### Calculated values of bulk modulus and Young's modulus, crystals of three elements

This table collects calculated bulk modulus and Young's modulus for 13 crystals of three elements. The calculations used SevenNet-0 and were carried out in SevenNet.

```json
[
  {"crystal": "Ti3InO6", "structure": "R3", "bulk modulus (GPa)": 107, "Young's modulus (GPa)": 120.0},
  {"crystal": "CoCu2S4", "structure": "Imma", "bulk modulus (GPa)": 100, "Young's modulus (GPa)": 68.2},
  {"crystal": "Ni2PdPt", "structure": "P2/m", "bulk modulus (GPa)": 200, "Young's modulus (GPa)": 169.6},
  {"crystal": "Fe3PdN", "structure": "Pm-3m", "bulk modulus (GPa)": 229, "Young's modulus (GPa)": 195.6},
  {"crystal": "FeCo2Pd", "structure": "P4mm", "bulk modulus (GPa)": 79, "Young's modulus (GPa)": 136.3},
  {"crystal": "Hg2SeS", "structure": "P-4m2", "bulk modulus (GPa)": 44, "Young's modulus (GPa)": 26.7},
  {"crystal": "Mg6TeSe5", "structure": "P3m1", "bulk modulus (GPa)": 43, "Young's modulus (GPa)": 44.8},
  {"crystal": "MnCoAs2", "structure": "Pmn2_1", "bulk modulus (GPa)": 121, "Young's modulus (GPa)": 131.3},
  {"crystal": "Zr3HfN4", "structure": "Cmmm", "bulk modulus (GPa)": 267, "Young's modulus (GPa)": 262.4},
  {"crystal": "CoCu5S8", "structure": "R-3m", "bulk modulus (GPa)": 105, "Young's modulus (GPa)": 58.2},
  {"crystal": "Ti4NbN5", "structure": "R-3m", "bulk modulus (GPa)": 277, "Young's modulus (GPa)": 311.8},
  {"crystal": "TaNbMo4", "structure": "F-43m", "bulk modulus (GPa)": 203, "Young's modulus (GPa)": 77.2},
  {"crystal": "Mg5Cu2O7", "structure": "I4/mmm", "bulk modulus (GPa)": 155, "Young's modulus (GPa)": 164.0}
]
```

In general, a higher bulk modulus goes with a higher Young's modulus in this table. TaNbMo4 is an exception to this: its bulk modulus is higher than that of FeCo2Pd (203 GPa against 79 GPa), yet its Young's modulus is lower (77.2 GPa against 136.3 GPa). A mean Young's modulus of 256.6 GPa is found for the 3 crystals that contain nitrogen. The other crystals average 99.6 GPa.